**Computed effective electron masses across crystals of space group Pnma that contain oxygen**

The following table gathers 8 crystals of space group Pnma that contain oxygen, together with their effective electron masses as calculated at the PBEsol level in Quantum ESPRESSO 7.5. Unlike the other columns, the mean atomic mass was not calculated but simply follows from the formula of each crystal.

| crystal | mean atomic mass (u) | electron mass (mₑ) |
|---|---|---|
| KTaO3 | 54 | 0.899 |
| La2TiO5 | 51 | 2.074 |
| LiTaO3 | 47 | 1.004 |
| Y2ZrO5 | 44 | 0.566 |
| BaSO3 | 43 | 0.979 |
| ZrO2 | 41 | 0.742 |
| ScGaO3 | 33 | 0.572 |
| GaPO4 | 27 | 0.425 |

As a rule, though not without exceptions, the crystals whose effective electron mass is larger are also those whose mean atomic mass is higher. Contrary to this tendency, LiTaO3 has a larger effective electron mass than KTaO3 (1.004 mₑ against 0.899 mₑ), while its mean atomic mass is lower (47 u against 54 u). Likewise, the mean atomic mass of ZrO2, 41 u, is lower than that of Y2ZrO5, 44 u, even though the effective electron mass of ZrO2 is larger (0.742 mₑ versus 0.566 mₑ).